The table lists the mean nearest-neighbour distance and density of 7 crystals of space group Immm that contain selenium. All values were calculated with PBE in GPAW.

| crystal | mean nearest-neighbour distance (Å) | density (g/cm³) |
|---|---|---|
| Pb3TeSe2 | 3.11 | 7.93 |
| Pb5Se2S3 | 3.01 | 7.61 |
| CdPb2Se3 | 2.94 | 7.61 |
| Cd3TeSe2 | 2.85 | 6.85 |
| ZnPb2Se3 | 2.82 | 7.52 |
| Cd3Se2S | 2.79 | 6.47 |
| SiSn3Se8 | 2.58 | 5.16 |

Most crystals with a larger mean nearest-neighbour distance also have a higher density. The rule is not strict. The tendency fails for Cd3TeSe2 and ZnPb2Se3. Of the two, Cd3TeSe2 has the larger mean nearest-neighbour distance, with 2.85 Å against 2.82 Å. But the density of Cd3TeSe2 is lower: 6.85 g/cm³ against 7.52 g/cm³. Of all crystals in the table, Pb3TeSe2 has the largest mean nearest-neighbour distance, at 3.11 Å. The smallest mean nearest-neighbour distance belongs to SiSn3Se8, at 2.58 Å.